**Results for films with (11-20) faces that contain carbon: work function, mean nearest-neighbour distance and surface energy**

Below are 10 films with (11-20) faces that contain carbon. For each, the work function, mean nearest-neighbour distance and surface energy were calculated with PBEsol, using VASP.

| crystal | crystal structure | film | work function (eV) | mean nearest-neighbour distance (Å) | surface energy (J/m²) |
|---|---|---|---|---|---|
| Al2CO(11-20) | R3m | 4.8 Å | 4.602 | 1.8532 | 1.61 |
| ZrSiC2(11-20) | P3m1 | 5.0 Å | 3.570 | 1.9475 | 1.77 |
| Ga4C3(11-20) | R-3m | 5.1 Å | 4.437 | 1.9568 | 1.58 |
| Al2CS(11-20) | R3m | 8.5 Å | 4.024 | 1.9582 | 1.16 |
| Si3C(11-20) | R3m | 8.2 Å | 4.684 | 1.9961 | 1.04 |
| WMoC(11-20) | P3m1 | 6.1 Å | 4.296 | 2.0640 | 3.50 |
| Nb2C(11-20) | CdI2 type | 6.2 Å | 3.417 | 2.0981 | 3.36 |
| HfWCN(11-20) | P3m1 | 8.9 Å | 4.220 | 2.1076 | 3.08 |
| NbC(11-20) | P6_3/mmc | 7.8 Å | 3.786 | 2.1389 | 3.42 |
| ZrTaC2(11-20) | R-3m | 4.8 Å | 3.825 | 2.1777 | 3.70 |

Crystals with a larger mean nearest-neighbour distance tend to have a higher surface energy as well. The rule is not strict. Not every pair follows this. Si3C(11-20) has a mean nearest-neighbour distance of 1.9961 Å, and Al2CO(11-20) one of 1.8532 Å. The surface energy of Si3C(11-20) is lower, however, at 1.04 J/m² compared with 1.61 J/m². Al2CS(11-20) is a further exception. Its mean nearest-neighbour distance is larger than that of ZrSiC2(11-20), 1.9582 Å against 1.9475 Å. Yet its surface energy is lower, 1.16 J/m² against 1.77 J/m². Of all entries, ZrTaC2(11-20) has the highest surface energy (3.70 J/m²). At the other end stands Si3C(11-20), with 1.04 J/m².